Minimum direct gap and electron affinity of films that contain oxygen

The table lists the minimum direct gap and electron affinity of 11 films that contain oxygen. All values were calculated with HSE06@PBE in GPAW 26.7.0. All geometries had been optimized with PBE before this work.

| crystal | crystal structure | film | minimum direct gap (eV) | electron affinity (eV) |
|---|---|---|---|---|
| In2O3(10-11) | R-3c | 9.2 Å | 2.2 | 5.77 |
| Cs6IClO2(11-20) | P-6m2 | 8.1 Å | 2.8 | 1.01 |
| MgCdO2(110) | P4/mmm | 11.5 Å | 3.3 | 3.61 |
| Cd2As2O7(110) | C2/m | 16.7 Å | 3.6 | 5.20 |
| HfO2(001) | rutile | 4.8 Å | 4.1 | 1.94 |
| Li2O(111) | antifluorite | 5.3 Å | 4.2 | 0.98 |
| Na2Nb2SO5(10-11) | – | 9 Å, S at the surface | 4.3 | 2.86 |
| CaO(001) | rock salt | 14.5 Å | 4.3 | 1.01 |
| ZnBeO2(110) | I-42d | 7.6 Å | 4.6 | 3.34 |
| YBiO3(11-20) | P3m1 | 3.8 Å | 4.9 | 1.78 |
| MgWO4(001) | P2/c | 10.0 Å | 5.5 | 3.55 |

The largest electron affinity in the table belongs to In2O3(10-11) (5.77 eV). The smallest electron affinity belongs to Li2O(111) (0.98 eV). No clear trend connects the minimum direct gap with the electron affinity in this set.